# Crystals that contain hafnium: calculated density of states near the Fermi level and volume per atom

Calculated values of the density of states near the Fermi level and volume per atom are presented for 6 crystals that contain hafnium. The calculations were carried out with SIESTA 5.4.2 at the PBEsol level.

| crystal | structure | DOS within 0.2 eV of the Fermi level (states/eV per atom) | volume per atom (Å³) |
|---|---|---|---|
| HfTi2NbN4 | Pmm2 | 0.38 | 10.25 |
| HfRuN2 | P-6m2 | 0.67 | 10.72 |
| Zr2Hf2N3 | R3m | 0.63 | 13.30 |
| HfPd3 | Cu3Au type | 0.28 | 15.40 |
| HfTa3Si4 | Pm | 0.49 | 15.46 |
| Hf3Pd5 | P4/mmm | 0.49 | 16.75 |

- The density of states near the Fermi level is highest for HfRuN2, at 0.67 states/eV per atom, and lowest for HfPd3, at 0.28 states/eV per atom.
- No clear relationship between the volume per atom and the density of states near the Fermi level emerges from this table.
- Comparing HfPd3 with HfTa3Si4, the volume per atom is almost unchanged (15.40 Å³ and 15.46 Å³), yet the density of states near the Fermi level separates them clearly, with 0.28 states/eV per atom and 0.49 states/eV per atom.